### Crystals of space group I-4 that contain selenium: minimum direct gap and minimum optical phonon frequency

Here we give the minimum direct gap and minimum optical phonon frequency of 19 crystals of space group I-4 that contain selenium. The values come from PBEsol calculations in VASP 6.6.1. Note one point about the mean atomic mass. It is taken from the formula, not calculated.

| crystal | minimum direct gap (eV) | min. optical phonon at Γ (cm⁻¹) | mean atomic mass (u) |
|---|---|---|---|
| BeSeO4 | 4.453 | 167.15 | 25.3 |
| CaAl2Se4 | 2.907 | 77.28 | 58.6 |
| LiSiBSe4 | 2.555 | 73.24 | 51.7 |
| Li2AlGaSe4 | 2.499 | 69.26 | 53.3 |
| Sc2CdSe4 | 2.348 | 47.69 | 74.0 |
| LiGeBSe4 | 2.133 | 68.77 | 58.0 |
| LiZnPSe4 | 2.001 | 46.67 | 59.9 |
| ZnAlGaSe4 | 1.884 | 77.64 | 68.3 |
| AlGaCdSe4 | 1.776 | 63.06 | 75.0 |
| Zn4BeSe5 | 1.730 | 79.56 | 66.5 |
| Ga2CdSe4 | 1.358 | 63.57 | 81.1 |
| Zn5Te4Se | 1.184 | 63.50 | 91.6 |
| GeSnSe4 | 1.143 | 40.12 | 84.5 |
| ZrSnSe4 | 1.064 | 36.74 | 87.6 |
| BeCd4Se5 | 0.955 | 50.65 | 85.4 |
| VAlSe4 | 0.754 | 53.68 | 65.6 |
| Cd5Te4Se | 0.579 | 40.10 | 115.1 |
| CdCuAgSiSe4 | 0.248 | 31.90 | 78.5 |
| Cd4HgSe5 | 0.163 | 34.51 | 104.5 |

Of all crystals here, BeSeO4 has the highest minimum optical phonon frequency. Its value is 167.15 cm⁻¹. The lowest minimum optical phonon frequency belongs to CdCuAgSiSe4, with 31.90 cm⁻¹. As a rule, the minimum direct gap is larger where the minimum optical phonon frequency is higher. The rule does not always hold. Among the departures from this tendency is Zn4BeSe5. Its minimum optical phonon frequency of 79.56 cm⁻¹ exceeds the 47.69 cm⁻¹ of Sc2CdSe4, whereas its minimum direct gap (1.730 eV) is smaller than the 2.348 eV found for Sc2CdSe4. The minimum optical phonon frequency averages 99.12 cm⁻¹ over the 3 crystals that contain beryllium. Over the other crystals it averages 55.48 cm⁻¹.